Values of volume per atom and density for 15 crystals of space group P2_1/m are given below. They were computed with the unnamed code using PBEsol. Mean atomic masses are obtained from the formulas and are independent of the calculations.

| crystal | mean atomic mass (u) | volume per atom (Å³) | density (g/cm³) |
|---|---|---|---|
| K | 39.10 | 73.8 | 0.88 |
| NaOH | 13.33 | 10.4 | 2.13 |
| Al | 26.98 | 16.7 | 2.69 |
| RbOH | 34.16 | 16.4 | 3.45 |
| V2O5 | 25.98 | 12.2 | 3.54 |
| RbGeBr3 | 79.56 | 34.2 | 3.86 |
| Ti2O3 | 28.75 | 10.7 | 4.46 |
| ZrO3 | 34.81 | 12.1 | 4.77 |
| Ge | 72.63 | 22.8 | 5.29 |
| Sn3O4 | 60.02 | 17.9 | 5.57 |
| ZrSe3 | 82.03 | 23.3 | 5.84 |
| Ga | 69.72 | 18.0 | 6.44 |
| TiNi | 53.28 | 13.2 | 6.69 |
| GdHO2 | 47.56 | 11.3 | 6.97 |
| TaSe3 | 104.47 | 21.5 | 8.06 |

The data show a general tendency for mean atomic mass to increase as volume per atom increases. Al and GdHO2 do not follow this tendency. The volume per atom of Al is larger (16.7 Å³ vs. 11.3 Å³), yet its mean atomic mass is lower than that of GdHO2 (26.98 u vs. 47.56 u).

Volume per atom: maximum 73.8 Å³ for K, minimum 10.4 Å³ for NaOH. Mean volume per atom: 13.0 Å³ for the 7 crystals that contain oxygen, 27.9 Å³ for the rest.